**A table of minimum optical phonon frequency, bulk modulus and Young's modulus for crystals that contain nitrogen**

Below are the minimum optical phonon frequency, bulk modulus and Young's modulus of 6 crystals that contain nitrogen. All values were calculated with PET-OMAD-S in UPET 0.3.1.

| crystal | structure | min. optical phonon at Γ (cm⁻¹) | bulk modulus (GPa) | Young's modulus (GPa) |
|---|---|---|---|---|
| AlSn2N | P6_3/mmc | 27.0 | 66 | 63.38 |
| Zr3Si3N8 | P31c | 74.2 | 154 | 104.31 |
| ZrHfTi2N4 | R3m | 116.0 | 253 | 371.84 |
| Ti6C5N | C2/m | 239.2 | 269 | 402.02 |
| NbW2CN2 | C2 | 196.8 | 352 | 515.12 |
| W5MoN6 | Pmm2 | 71.9 | 354 | 313.18 |

As a tendency, the Young's modulus increases with the minimum optical phonon frequency, so crystals with a higher minimum optical phonon frequency mostly show a higher Young's modulus. The tendency does not hold for Zr3Si3N8 and W5MoN6. Although the minimum optical phonon frequency of Zr3Si3N8 is higher (74.2 cm⁻¹ against 71.9 cm⁻¹), its Young's modulus is lower (104.31 GPa against 313.18 GPa). The highest minimum optical phonon frequency belongs to Ti6C5N, at 239.2 cm⁻¹, while AlSn2N has the lowest, at 27.0 cm⁻¹.